Screening of crystals of space group R-3m: formation energy and mean nearest-neighbour distance

Calculations with PET-OMat-S in UPET 0.3.1 provided the formation energy and mean nearest-neighbour distance of 14 crystals of space group R-3m, which are presented in the following table.

| crystal | formation energy (eV/atom) | mean nearest-neighbour distance (Å) |
|---|---|---|
| Ga2CuPt4Re | -0.11 | 2.611 |
| Nb2Ru3 | 0.13 | 2.741 |
| Zn4CdCoAu2 | -0.06 | 2.617 |
| FePtSi4 | -0.41 | 2.328 |
| Zr4HfN5 | -1.82 | 2.279 |
| TaNb4C5 | -0.55 | 2.241 |
| Hf3TaN4 | -1.59 | 2.247 |
| Fe6CoPt | -0.06 | 2.445 |
| TiW | 0.27 | 2.857 |
| Li2Zn4NiPt | -0.41 | 2.544 |
| SiGe | 0.02 | 2.393 |
| In2FeCu4W | 0.36 | 2.650 |
| ZrHfC2 | -0.96 | 2.333 |
| Zr2Ti3N5 | -1.75 | 2.180 |

Crystals with a higher formation energy tend to have a larger mean nearest-neighbour distance as well, although the trend is not without exceptions. One departure from the trend concerns SiGe and Ga2CuPt4Re. With 0.02 eV/atom against -0.11 eV/atom, SiGe has the higher formation energy, but its mean nearest-neighbour distance (2.393 Å) is smaller than that of Ga2CuPt4Re (2.611 Å). With a formation energy of 0.36 eV/atom, In2FeCu4W stands at the top of the set. Zr4HfN5 stands at the bottom, with -1.82 eV/atom.